The net spin moment per atom, degree of spin polarisation near the Fermi level, lattice parameter a and formation energy of 8 crystals of space group Im-3m were computed with r2SCAN in the unnamed code. The table collects the results.

```
crystal   net moment per atom (μB)  degree of spin polarisation (%)  a (Å)  formation energy (eV/atom)
FeAu7                         0.42                            54.70  6.492                       0.118
MnNi4Ge3                      0.56                             0.98  5.804                      -0.131
Al3FeCo4                      0.63                            78.65  5.652                      -0.447
Mn3AlNi4                      1.86                            41.61  5.816                      -0.384
Mn3AlCo4                      1.51                            80.09  5.670                      -0.262
Mn3AlIr4                      1.50                            98.83  6.039                      -0.575
Au7Mo                         0.49                            44.01  6.579                       0.242
TiAl3Co4                      0.12                            93.68  5.729                      -0.541
```

There is a tendency for the degree of spin polarisation near the Fermi level to decrease as the formation energy increases. Compare FeAu7 and Mn3AlNi4. The formation energy is 0.118 eV/atom for FeAu7 and -0.384 eV/atom for Mn3AlNi4. The degree of spin polarisation near the Fermi level of FeAu7, 54.70 %, is nevertheless higher than that of Mn3AlNi4, 41.61 %. The mean degree of spin polarisation near the Fermi level is 78.57 % over the 5 crystals that contain aluminium and 33.23 % over the remaining ones.